# Computed maximum zone-centre phonon frequency without LO shift and c-axis lattice thermal conductivity at 300 K for crystals that contain sulfur

Calculations with PET-MAD-S 1.6 in UPET 0.3.1 yield the maximum zone-centre phonon frequency without LO shift and c-axis lattice thermal conductivity at 300 K of the 8 crystals that contain sulfur in the table.

| crystal | structure | max. phonon at Γ, no LO shift (cm⁻¹) | c-axis lattice thermal conductivity at 300 K (W/(m K)) |
|---|---|---|---|
| CdHgS2 | P3m1 | 288.1 | 1.2 |
| Zn3Cd2SeS4 | I-4m2 | 313.6 | 2.6 |
| Ba3SeS2 | P-3m1 | 232.6 | 4.4 |
| Zn3Cd3Se2S4 | P3m1 | 336.3 | 6.0 |
| MgZnSeS | R3m | 344.8 | 15.5 |
| Zn3Be2SeS4 | I-4m2 | 596.7 | 16.9 |
| ZnBeS2 | P3m1 | 580.2 | 24.6 |
| ZnS | P6_3mc | 334.1 | 34.4 |

As a tendency, crystals whose c-axis lattice thermal conductivity at 300 K is higher also have a higher maximum zone-centre phonon frequency without LO shift. A counterexample is ZnS, whose c-axis lattice thermal conductivity at 300 K of 34.4 W/(m K) is higher than the 15.5 W/(m K) of MgZnSeS, while its maximum zone-centre phonon frequency without LO shift, 334.1 cm⁻¹, is lower than the 344.8 cm⁻¹ found for MgZnSeS. At the extremes of c-axis lattice thermal conductivity at 300 K stand ZnS with 34.4 W/(m K) and CdHgS2 with 1.2 W/(m K).